The table lists the band gap, net spin moment per atom and density of 6 crystals that contain rubidium. All values were calculated with PBE+U in SIESTA.

\begin{tabular}{lrrr}
\hline
crystal & band gap (eV) & net moment per atom (μB) & density (g/cm³) \\
\hline
Rb3RuF6 (I4/mmm) & 0.22 & 0.100 & 3.8 \\
Rb3CrF6 (I4/mmm) & 3.74 & 0.300 & 3.5 \\
CsRbMnF6 (F-43m) & 3.33 & 0.333 & 3.7 \\
Rb3MnF6 (I4/mmm) & 1.99 & 0.400 & 3.7 \\
Rb2LiFeF6 (P-3m1) & 3.57 & 0.500 & 3.5 \\
CsRbMnHgF6 (P4\_2/mmc) & 1.35 & 0.500 & 5.4 \\
\hline
\end{tabular}

The net spin moment per atom and the band gap are not clearly related here.